Calculations with LDA in VASP provide the density of states near the Fermi level, maximum atomic spin moment and degree of spin polarisation near the Fermi level of 10 crystals that contain hafnium, which are set out in the table below. Structural relaxation had been performed earlier with PBE+D3(BJ), and the resulting crystal structures were used as they were.

```
crystal          DOS within 0.2 eV of the Fermi level (states/eV per atom)  max. spin moment of an atom (μB)  degree of spin polarisation (%)
ZrHfVSe6 (P3m1)                                                        0.6                               1.7                             42.7
HfVPtTe6 (P3m1)                                                        0.5                               1.5                             51.0
HfVSnTe6 (P3m1)                                                        0.6                               1.4                             40.3
HfVPtSe6 (P3m1)                                                        0.3                               1.3                             60.9
ZrHfVTe6 (P3m1)                                                        0.5                               1.2                             31.8
HfVSe4 (P2/m)                                                          0.6                               1.0                             50.2
HfVSe3S (P3m1)                                                         0.4                               0.9                             26.5
HfTiVTe6 (P3m1)                                                        0.6                               0.9                             14.9
HfTaVSe6 (P3m1)                                                        0.5                               0.9                             10.7
HfTaVTe6 (P3m1)                                                        0.6                               0.8                              6.6
```

As a rough tendency, rather than a strict rule, the degree of spin polarisation near the Fermi level is higher for those crystals whose maximum atomic spin moment is larger. The comparison between ZrHfVSe6 and HfVPtSe6 does not fit this picture. The maximum atomic spin moment of ZrHfVSe6 is 1.7 μB, larger than the 1.3 μB of HfVPtSe6, but the degree of spin polarisation near the Fermi level of ZrHfVSe6 is lower, at 42.7 % compared with 60.9 %. The largest maximum atomic spin moment in the table is found for ZrHfVSe6, namely 1.7 μB, and the smallest for HfTaVTe6, namely 0.8 μB.